A look at the density of states near the Fermi level and work function of films with (010) faces that contain boron

The table below lists the density of states near the Fermi level and work function of 8 films with (010) faces that contain boron. I calculated all values with PBE in CP2K. Before these calculations, I had relaxed the crystal structures with PBEsol.

| crystal | crystal structure | film | DOS within 0.2 eV of the Fermi level (states/eV per atom) | work function (eV) |
|---|---|---|---|---|
| MnFe2Ni3B3(010) | – | 8 Å, Mn at the surface | 0.564 | 3.22 |
| ScVB2(010) | P2_1/m | 9.2 Å | 0.663 | 3.61 |
| Fe2Ni3PdB3(010) | – | 8 Å, Pd at the surface | 0.650 | 4.17 |
| Ga2Fe3B10(010) | – | 8 Å, Ga at the surface | 0.211 | 4.53 |
| MnFeB2(010) | Pmc2_1 | 12.1 Å | 0.531 | 4.61 |
| CoNiB2(010) | Amm2 | 8.6 Å | 0.513 | 4.88 |
| Fe3B10P2(010) | – | 8 Å, P at the surface | 0.323 | 5.22 |
| FeB4(010) | Pnnm | 10.5 Å | 0.259 | 5.88 |

If I sort the table by work function, FeB4(010) comes out on top at 5.88 eV and MnFe2Ni3B3(010) at the bottom at 3.22 eV. Crystals with a higher density of states near the Fermi level mostly turn out to have a smaller work function. The rule does not hold for CoNiB2(010) compared with Ga2Fe3B10(010). Its density of states near the Fermi level is higher (0.513 states/eV per atom versus 0.211 states/eV per atom), but its work function is larger (4.88 eV versus 4.53 eV).